A table of defect formation energy, maximum shift of a host atom and outward shift of the neighbours for selenium vacancies

Here we compare 7 selenium vacancies by their defect formation energy, maximum shift of a host atom and outward shift of the neighbours. Every value comes from a PBE+D3(BJ) calculation in the unnamed code.

<table>
<tr><th>crystal</th><th>crystal structure</th><th>defect</th><th>defect formation energy (eV)</th><th>max. shift of a host atom (Å)</th><th>mean outward shift of neighbours (Å)</th></tr>
<tr><td>In4TeSeS2</td><td>P3m1</td><td>Se vacancy, cell of 31 atoms</td><td>2.31</td><td>0.3</td><td>-0.26</td></tr>
<tr><td>ZrHf3Se3S5</td><td>Cm</td><td>Se vacancy (site 1 of 3), cell of 23 atoms</td><td>3.67</td><td>0.1</td><td>0.04</td></tr>
<tr><td>TaMoSe4</td><td>P-6m2</td><td>Se vacancy (next to 3 Ta), cell of 23 atoms</td><td>2.94</td><td>0.1</td><td>-0.11</td></tr>
<tr><td>WMo3Se8</td><td>P-6m2</td><td>Se vacancy (site 1 of 4), cell of 35 atoms</td><td>3.16</td><td>0.1</td><td>-0.08</td></tr>
<tr><td>WSeS</td><td>Pm</td><td>Se vacancy (site 3 of 4), cell of 23 atoms</td><td>3.03</td><td>0.1</td><td>-0.07</td></tr>
<tr><td>Ga3InSeS3</td><td>P3m1</td><td>Se vacancy, cell of 31 atoms</td><td>2.63</td><td>0.2</td><td>-0.21</td></tr>
<tr><td>Hf2TeSe2S</td><td>Pm</td><td>Se vacancy (site 1 of 2), cell of 23 atoms</td><td>3.31</td><td>0.4</td><td>0.34</td></tr>
</table>

Crystals with a higher defect formation energy mostly have a larger outward shift of the neighbours as well. Compare the Se vacancy in ZrHf3Se3S5 with the Se vacancy in Hf2TeSe2S. The defect formation energy is higher for the Se vacancy in ZrHf3Se3S5, 3.67 eV against 3.31 eV, and still the outward shift of the neighbours of the Se vacancy in ZrHf3Se3S5 is smaller: 0.04 Å against 0.34 Å. Each defect is neutral, and its energy describes the exchange of atoms with the pure elements.